For 11 films that contain niobium, the mean nearest-neighbour distance and density of states near the Fermi level were calculated with PBE, using GPAW. The results are given in the following table.

| crystal | crystal structure | film | mean nearest-neighbour distance (Å) | DOS within 0.2 eV of the Fermi level (states/eV per atom) |
|---|---|---|---|---|
| Ti2Nb(111) | – | 14 Å, Nb at the surface | 2.88 | 1.68 |
| Nb3Al4W3Si8(010) | – | 12 Å, Al at the surface | 2.64 | 0.54 |
| TiTaNbGe6(001) | – | 14 Å, Ti at the surface | 2.63 | 0.68 |
| NbMo2As3(001) | – | 10 Å, Nb at the surface | 2.52 | 0.80 |
| NbV2Si6(001) | C222 | 6.4 Å | 2.52 | 0.97 |
| TaNbSi(11-20) | P3m1 | 8.4 Å | 2.51 | 0.82 |
| TiNbSi4(110) | F222 | 4.2 Å | 2.51 | 0.76 |
| TaNbP2(100) | Imm2 | 10.0 Å | 2.48 | 0.51 |
| Ta7Nb2B6(100) | – | 9 Å, Nb at the surface | 2.17 | 0.57 |
| Hf5Nb3W2C10(11-20) | – | 8 Å, W at the surface | 2.15 | 0.35 |
| TaNbC2(0001) | – | 9 Å, Ta at the surface | 2.10 | 0.38 |

The largest mean nearest-neighbour distance in the table was found for Ti2Nb(111) (2.88 Å), the smallest for TaNbC2(0001) (2.10 Å). On the whole, the mean nearest-neighbour distance increased with the density of states near the Fermi level, so that crystals with a higher density of states near the Fermi level mostly had a larger mean nearest-neighbour distance. An exception to this tendency was TaNbSi(11-20): its density of states near the Fermi level was higher than that of Nb3Al4W3Si8(010) (0.82 states/eV per atom against 0.54 states/eV per atom), yet its mean nearest-neighbour distance was smaller (2.51 Å against 2.64 Å).